Calculations with PBE in CP2K 2026.2 gave the band gap, effective electron mass and formation energy for 11 crystals of space group Amm2 that contain oxygen, which are tabulated below. The mean atomic mass in the table was obtained directly from the formula and not from the calculations.

```
crystal        mean atomic mass (u)  band gap (eV)  electron mass (mₑ)  formation energy (eV/atom)
Rb3KHg2O4                     76.07           2.10                0.72                      -1.033
Rb3KNi2O4                     47.69           1.12                6.68                      -1.158
NbVTl6O8                      93.63           1.91                0.72                      -1.509
Zr2HfTiPb4O12                 71.48           2.29                0.32                      -2.431
Ca2HfSnO6                     47.34           2.90                0.37                      -2.664
BaTi2SnO6                     44.78           2.22                1.09                      -2.671
ZrHf2SnO8                     57.91           2.93                0.63                      -2.966
NaLaTi2O6                     35.36           2.04                0.84                      -3.026
NaYZr2O6                      39.03           3.40                0.49                      -3.100
SrCaTi2O6                     31.94           2.12                0.71                      -3.132
Ba3ZrTi2O9                    49.53           2.26                0.81                      -3.141
```

Among these crystals, the band gap was largest for NaYZr2O6, with 3.40 eV, and smallest for Rb3KNi2O4, with 1.12 eV. In general, a larger effective electron mass went together with a smaller band gap, although not in every case. The tendency did not hold for BaTi2SnO6 compared with NbVTl6O8: with a larger effective electron mass (1.09 mₑ against 0.72 mₑ), BaTi2SnO6 had a larger band gap, 2.22 eV against 1.91 eV. For the 4 crystals that contain zirconium, the mean band gap came to 2.72 eV. For the remaining crystals it came to 2.06 eV.